We calculated the defect formation energy and maximum shift of a host atom of 12 point defects in crystals that contain silicon with PET-OMat-S, using UPET, and collect the values below.

| crystal | crystal structure | defect | defect formation energy (eV) | max. shift of a host atom (Å) |
|---|---|---|---|---|
| Hf2SiSnO8 | I-4m2 | Hf-on-Sn antisite, cell of 48 atoms | −5.462 | 0.1 |
| Si7Sn | P-43m | Si-on-Sn antisite, cell of 32 atoms | −0.685 | 0.2 |
| PdPtSi2 | P2_1/m | Pd-on-Si antisite (site 2 of 2), −3% biaxial strain in the (010) plane, cell of 32 atoms | 0.966 | 0.3 |
| Si | P6_3/mmc | H interstitial, cell of 37 atoms | 1.297 | 0.4 |
| Si3Ge2C | Imm2 | C interstitial, cell of 31 atoms | 1.619 | 0.7 |
| CoNiSi4 | Imma | Si vacancy (next to 1 Co and 3 Ni), cell of 23 atoms | 1.811 | 0.1 |
| W3MoSi8 | P2/m | Si vacancy (site 1 of 4), cell of 23 atoms | 2.328 | 0.1 |
| Si8GeC7 | Cm | C vacancy (site 1 of 7), cell of 31 atoms | 3.077 | 0.2 |
| SiC | P6_3mc | C-on-Si antisite (site 1 of 2), cell of 32 atoms | 3.233 | 0.2 |
| Si2GeN4 | P1 | Ge interstitial, cell of 29 atoms | 4.568 | 0.3 |
| SiSnC2 | P3m1 | Sn vacancy (site 2 of 3), cell of 35 atoms | 5.568 | 0.1 |
| Si4SnC5 | R3m | Si vacancy (site 4 of 4), cell of 39 atoms | 6.522 | 0.3 |

Across the table, the defect formation energy and the maximum shift of a host atom vary without a clear connection. Crystals that contain carbon (5 in the table) reach a mean defect formation energy of 4.004 eV, compared with 0.689 eV for the rest. Of all entries, the Si vacancy in Si4SnC5 has the highest defect formation energy, 6.522 eV, and the Hf-on-Sn antisite in Hf2SiSnO8 the lowest, −5.462 eV. The defects are neutral, and their energies are for atoms exchanged with the pure elements.